**Calculated volume per atom and density for crystals of space group R-3**

This record gives calculated volume per atom and density for 16 crystals of space group R-3. The calculations were run in SevenNet with SevenNet-l3i5+D3(BJ). The mean atomic mass was not a result of the calculations. It followed from the chemical formula.

```
crystal,volume per atom (Å³),mean atomic mass (u),density (g/cm³)
Li8HfO6,8.67,22.0,4.21
Li8SnO6,8.67,18.0,3.45
MgSiO3,8.86,20.1,3.76
Al3InO6,9.64,29.2,5.03
ScAlO3,10.09,24.0,3.95
La4ZrSi2O12,11.84,47.1,6.61
La2ScAlO6,12.08,44.6,6.13
In6WO12,12.65,56.0,7.36
ScIn3O6,12.71,48.5,6.34
Ba2Zr2Ti3O12,12.84,41.7,5.40
In2O3,13.76,55.5,6.70
Ba2Hf7S16,22.18,81.5,6.10
ZrHf2Se6,24.58,102.4,6.92
Ba2Hf7Se16,25.49,111.5,7.26
CrGeTe3,26.99,101.5,6.24
YI3,40.55,117.4,4.81
```

A higher density mostly went together with a higher mean atomic mass. La4ZrSi2O12 and YI3 went against this trend. La4ZrSi2O12 had the higher density of the two (6.61 g/cm³ against 4.81 g/cm³), yet its mean atomic mass was lower: 47.1 u against 117.4 u.

Volumes per atom were 40.55 Å³ for YI3 and 11.84 Å³ for La4ZrSi2O12. Because density is mean atomic mass divided by volume per atom, this extra room made YI3 the less dense crystal despite its heavier atoms. The density of La2ScAlO6 (6.13 g/cm³) was close to that of CrGeTe3 (6.24 g/cm³), while the mean atomic mass differed markedly, at 44.6 u and 101.5 u. Of all entries, In6WO12 had the highest density (7.36 g/cm³) and Li8SnO6 the lowest (3.45 g/cm³).